### Table of lattice parameter a and minimum optical phonon frequency for crystals of space group P-43m

The table below lists the lattice parameter a and minimum optical phonon frequency of 6 crystals of space group P-43m, all calculated with Tersoff in LAMMPS 22 Jul 2025.

| crystal | a (Å) | min. optical phonon at Γ (cm⁻¹) |
|---|---|---|
| Si5C3 | 4.6369 | 410.0 |
| Si7Ge | 5.4590 | 203.1 |
| SiGe7 | 5.6276 | 156.7 |
| Si5Ge3 | 5.5138 | 178.4 |
| Si3C5 | 4.1839 | 729.7 |
| Si3Ge5 | 5.5699 | 168.9 |

Of all the crystals here, SiGe7 has the largest lattice parameter a (5.6276 Å) and Si3C5 the smallest (4.1839 Å). Here lattice parameter a and minimum optical phonon frequency run in exactly opposite orders, with no exceptions.